# Calculated volume per atom and density for crystals that contain hafnium

For 13 crystals that contain hafnium, volume per atom and density were calculated with r2SCAN using VASP 6.6.1 and are tabulated below. The mean atomic mass requires no calculation, only the formula.

| crystal | structure | volume per atom (Å³) | density (g/cm³) | mean atomic mass (u) |
|---|---|---|---|---|
| ZrHfSn2S8 | C222 | 25.61 | 4.13 | 64 |
| Hf3O | R-3c | 16.99 | 13.47 | 138 |
| BaHfAs2O8 | P-3m1 | 16.19 | 5.08 | 49 |
| Ba2ZrHfO6 | R-3m | 14.66 | 7.26 | 64 |
| BaHf2PbO6 | P4/mmm | 14.20 | 9.32 | 80 |
| Ba3HfTi2O9 | P-3m1 | 13.30 | 6.91 | 55 |
| Hf6AlC7 | R-3m | 12.10 | 11.58 | 84 |
| Zr2Hf2NbC3N2 | Imm2 | 12.07 | 9.58 | 70 |
| HfN | WC type | 11.82 | 13.52 | 96 |
| ZrHf3Nb2N6 | P3m1 | 11.34 | 10.94 | 75 |
| Hf2Ti2NbC2N3 | Imm2 | 10.91 | 9.31 | 61 |
| ZrHf2GeO8 | I-42m | 10.83 | 8.29 | 54 |
| Zr2Hf3O10 | I4/mmm | 10.78 | 9.02 | 59 |

Where the density is higher, the mean atomic mass is mostly higher as well. The trend does not hold for ZrHf2GeO8 and ZrHfSn2S8. ZrHf2GeO8 has the higher density, 8.29 g/cm³ against 4.13 g/cm³, but its mean atomic mass is lower, 54 u against 64 u. The volume per atom of ZrHfSn2S8 is 25.61 Å³, against 10.83 Å³ for ZrHf2GeO8. This is why ZrHfSn2S8 is less dense than ZrHf2GeO8 despite its heavier atoms. The tendency fails for Zr2Hf3O10 and Ba2ZrHfO6 too: although the density of Zr2Hf3O10 (9.02 g/cm³) is higher than that of Ba2ZrHfO6 (7.26 g/cm³), its mean atomic mass (59 u) is lower than that of Ba2ZrHfO6 (64 u). Although its atoms are heavier, Ba2ZrHfO6 is the less dense of the two. Its volume per atom, 14.66 Å³ against 10.78 Å³ for Zr2Hf3O10, accounts for this. The highest density belongs to HfN, at 13.52 g/cm³. The lowest density belongs to ZrHfSn2S8, at 4.13 g/cm³. The 4 crystals that contain barium have a mean density of 7.14 g/cm³, the others one of 9.98 g/cm³. The density hardly separates Hf3O (13.47 g/cm³) from HfN (13.52 g/cm³), while the mean atomic mass does, at 138 u and 96 u.